### Effective hole mass, effective electron mass and band gap computed for a set of crystals that contain tellurium

The table lists effective hole mass, effective electron mass and band gap for 12 crystals that contain tellurium, calculated with LDA in FLEUR. Before these calculations, all structures were relaxed with PBEsol. The mean atomic mass in the table comes from the formula of each crystal rather than from the calculations.

```
crystal     structure  hole mass (mₑ)  electron mass (mₑ)  band gap (eV)  mean atomic mass (u)
MgPb2TeSe2      P-3m1             0.2                0.20          0.346                120.71
KHgTe            C2/m             0.7                0.16          0.350                122.43
Mg3Te2Se        P-6m2             0.4                0.34          0.420                 67.85
CdTe         wurtzite             0.1                0.05          0.521                120.00
BaBeTe2          R-3m             0.2                0.38          0.551                100.39
MgZnCd2Te4       P3m1             0.2                0.08          0.833                103.11
KLuTe2           R-3m             0.3                0.42          1.100                117.32
ZnTe         wurtzite             0.2                0.08          1.117                 96.49
MgCdTe2          P3m1             0.3                0.10          1.155                 97.98
Ca3Te2Se        P-6m2             0.4                0.48          1.445                 75.73
Ba3Te2Se        P-6m2             0.4                0.52          1.682                124.36
K2TeCl6         Fm-3m             1.7                0.50          2.327                 46.50
```

In effective electron mass, the table spans from CdTe, at 0.05 mₑ, up to Ba3Te2Se, at 0.52 mₑ. As a rule, though not without exceptions, the effective electron mass is larger for crystals whose effective hole mass is larger. The tendency does not hold for KHgTe and KLuTe2. Although the effective hole mass of KHgTe is larger (0.7 mₑ compared with 0.3 mₑ), its effective electron mass of 0.16 mₑ is smaller than the 0.42 mₑ of KLuTe2. The 3 crystals that contain cadmium have a mean effective electron mass of 0.08 mₑ, compared with 0.34 mₑ for the others.